# Comparing band gaps in crystals of space group Amm2

We calculated the band gaps of 9 crystals of space group Amm2 with revPBE, using SIESTA 5.4.2. The results are shown in the table below. These calculations did not relax the structures themselves. The structures had already been relaxed with rev-vdW-DF2. We should keep in mind that the mean atomic mass is not a calculated result. It is simply read off from the formula.

```
crystal  band gap (eV)  mean atomic mass (u)
AlB2N3           3.298                    15
MgGe3O4          1.259                    38
MgSn3O4          0.977                    56
Pb2SeS           0.845                   131
Ge2SeS           0.524                    64
ScB2N3           0.383                    18
InB2N3           0.339                    30
Zn2SeS           0.147                    60
MgCu3O4          0.000                    35
```

Among these crystals, the band gap is largest for AlB2N3, where it reaches 3.298 eV. It is smallest for MgCu3O4, at 0.000 eV. In this table, the mean atomic mass and the band gap do not seem to be related in any clear way.

With revPBE, calculated band gaps are usually somewhat smaller than measured ones.